**Density and mean nearest-neighbour distance for a set of crystals of four elements**

The following 12 crystals of four elements were calculated with LDA in VASP, and the table gives their density and mean nearest-neighbour distance.

```
crystal	structure	density (g/cm³)	mean nearest-neighbour distance (Å)
GePbTeC	R3m	8.38	2.275
EuTi2PbO6	I-42m	7.95	2.063
LiCoNiGe	F-43m	7.81	2.387
Ba2LaTaO6	R-3	7.34	2.165
HfTiV2O8	Imm2	6.15	1.887
Sn4TeSeS2	Pm	6.02	2.678
HfV2WS8	P2/m	5.89	2.327
CdGeAsP	I2_12_12_1	5.23	2.412
ZnGeAsP	I2_12_12_1	4.94	2.352
YCuS2O8	Amm2	3.82	1.561
Mg2ZnAs2P4	P-42m	3.40	2.456
KNaH4N2	Pm	1.82	1.394
```

The mean nearest-neighbour distance and the density show no consistent trend with respect to each other here. GePbTeC has the highest density in this set (8.38 g/cm³). The lowest value is that of KNaH4N2 (1.82 g/cm³). The mean nearest-neighbour distance of LiCoNiGe (2.387 Å) is close to that of ZnGeAsP (2.352 Å), while their densities differ markedly: 7.81 g/cm³ against 4.94 g/cm³.